The bulk moduli of 8 crystals of the CsCl type were obtained from revPBE calculations performed with the unnamed code and are collected in the table. Unlike the other quantities, the mean atomic mass follows from the composition alone and was not obtained from the calculations.

```
crystal  bulk modulus (GPa)  mean atomic mass (u)
RuAl                    196                    64
FeAl                    172                    41
CoGa                    167                    64
AuZn                    106                   131
TiCo                    170                    53
CuZn                    104                    64
PdIn                     99                   111
CoAl                    171                    43
```

The bulk modulus and the mean atomic mass are found to change in opposite directions in most cases. RuAl goes against this: its bulk modulus is higher than that of TiCo (196 GPa against 170 GPa), yet its mean atomic mass is higher (64 u against 53 u). A mean bulk modulus of 180 GPa is obtained for the 3 crystals that contain aluminium, compared with 129 GPa for the rest.